## Calculated density and mean nearest-neighbour distance for crystals of space group P3m1

The density and mean nearest-neighbour distance of 9 crystals of space group P3m1 are tabulated below. I obtained them from calculations with rev-vdW-DF2, carried out in VASP 6.6.1. The mean atomic mass in the table is not a calculated result. It follows directly from the chemical formula.

```
crystal,density (g/cm³),mean atomic mass (u),mean nearest-neighbour distance (Å)
Ga2B4PN5,3.400,24,1.7397
B2SeC,4.268,28,1.7478
AlGa3SbN3,5.480,50,2.0372
Co2SeS,5.758,57,2.1768
Ge4TeSe4S3,5.149,69,2.5567
GeSn5C4,6.456,71,2.2505
Ga2In2SbP3,4.773,73,2.5074
Sb2PCl,4.944,77,2.7713
GeSn2C,6.378,81,2.3244
```

In general, a higher mean atomic mass goes with a larger mean nearest-neighbour distance in this set, with some exceptions. One exception is GeSn2C: its mean atomic mass is higher than that of Ge4TeSe4S3 (81 u against 69 u), yet its mean nearest-neighbour distance is smaller (2.3244 Å against 2.5567 Å). No crystal in the table exceeds Sb2PCl in mean nearest-neighbour distance (2.7713 Å), and none falls below Ga2B4PN5 (1.7397 Å).